Values of longitudinal speed of sound, entropy at 298 K and linear thermal expansion coefficient at 300 K for crystals of space group C2/m

For 7 crystals of space group C2/m, the table gives the longitudinal speed of sound, entropy at 298 K and linear thermal expansion coefficient at 300 K, all calculated in UPET at the PET-OMAD-S level.

```
crystal     longitudinal speed of sound (km/s)  entropy at 298 K (J/(K·mol of atoms))  linear thermal expansion at 300 K (×10⁻⁶/K)
K3La2YTe6                                2.983                                   47.9                                        19.47
Na3ScIn2S6                               4.980                                   31.5                                        19.36
Na3LuY2S6                                4.557                                   32.3                                        17.21
SrCaCd4P4                                4.425                                   36.0                                        14.89
Al2InCu3O6                               6.549                                   19.5                                         6.52
NbP2                                     6.946                                   22.2                                         5.18
Sc2Si2O7                                 8.705                                   15.2                                         1.73
```

There is a general tendency here: the entropy at 298 K is mostly lower where the longitudinal speed of sound is higher. NbP2 and Al2InCu3O6 go against the trend. With 6.946 km/s against 6.549 km/s, NbP2 has the higher longitudinal speed of sound, yet its entropy at 298 K of 22.2 J/(K·mol of atoms) is higher than the 19.5 J/(K·mol of atoms) of Al2InCu3O6. The longitudinal speed of sound ranges from 2.983 km/s for K3La2YTe6 up to 8.705 km/s for Sc2Si2O7.